Calculated longitudinal speed of sound, transverse speed of sound, formation energy and shear modulus for crystals that contain magnesium

In this exercise we look at 9 crystals that contain magnesium. Their longitudinal speed of sound, transverse speed of sound, formation energy and shear modulus were calculated with MACE-MPA-0, using MACE 0.3.16, and are listed in the table.

```
crystal	structure	longitudinal speed of sound (km/s)	transverse speed of sound (km/s)	formation energy (eV/atom)	shear modulus (GPa)
MgZnAl4Te8	F-43m	3.76	1.859	-0.465	17.4
Mg4InSb	R-3m	4.10	2.042	-0.152	14.6
Li2Mg3Au	P-3m1	4.16	2.392	-0.317	24.7
Mg6TeSe4S	P3m1	4.65	2.290	-1.212	16.3
Mg2Zn2CdS5	Imm2	5.19	2.590	-1.014	22.4
MgGa6Fe6	P6/mmm	5.22	2.919	-0.192	60.2
MgCd3O4	Pm-3m	5.33	2.735	-1.490	51.4
MgZnO2	Cmmm	6.02	2.713	-2.145	29.0
Mg2SiSnO6	Cc	6.03	3.451	-2.500	48.0
```

Of all the crystals listed, Mg4InSb has the highest formation energy (-0.152 eV/atom) and Mg2SiSnO6 the lowest (-2.500 eV/atom). In most cases, a crystal with a higher formation energy has a lower longitudinal speed of sound. MgGa6Fe6 goes against this tendency. Its formation energy is higher than that of MgZnAl4Te8 (-0.192 eV/atom against -0.465 eV/atom), yet its longitudinal speed of sound, 5.22 km/s, is higher than the 3.76 km/s of MgZnAl4Te8. Grouping the crystals helps here: the 3 that contain oxygen have a mean formation energy of -2.045 eV/atom, the rest a mean of -0.559 eV/atom.

Keep in mind that some of these crystals exist only on paper. Whether each of them can be made is not something these calculations tell us.